Table of band gap and electron affinity for films with (100) faces that contain oxygen

PW91 calculations in GPAW supply the band gap and electron affinity for the 8 films with (100) faces that contain oxygen of this table. The geometries used here had been relaxed with PBE.

| crystal | crystal structure | film | band gap (eV) | electron affinity (eV) |
|---|---|---|---|---|
| SnO2(100) | Pbcn | 9.6 Å | 0.90 | 6.902 |
| TiSiO4(100) | Cmmm | 15.7 Å | 0.94 | 6.638 |
| SnSiO4(100) | P-42_1m | 9.1 Å | 1.86 | 5.601 |
| AlBiO3(100) | C2/m | 11.8 Å | 2.48 | 3.480 |
| HfO2(100) | P4_2/nmc | 10.8 Å | 3.73 | 2.306 |
| ZrO2(100) | P4_2/nmc | 9.1 Å | 2.88 | 2.262 |
| Ta2O5(100) | Cmmm | 3.9 Å | 2.75 | 4.054 |
| SiGeO4(100) | Cmmm | 9.2 Å | 2.32 | 5.536 |

Where the band gap is larger, the electron affinity is usually smaller. HfO2(100) has a larger band gap than ZrO2(100) (3.73 eV against 2.88 eV). Its electron affinity, at 2.306 eV, is nevertheless larger than the 2.262 eV of ZrO2(100).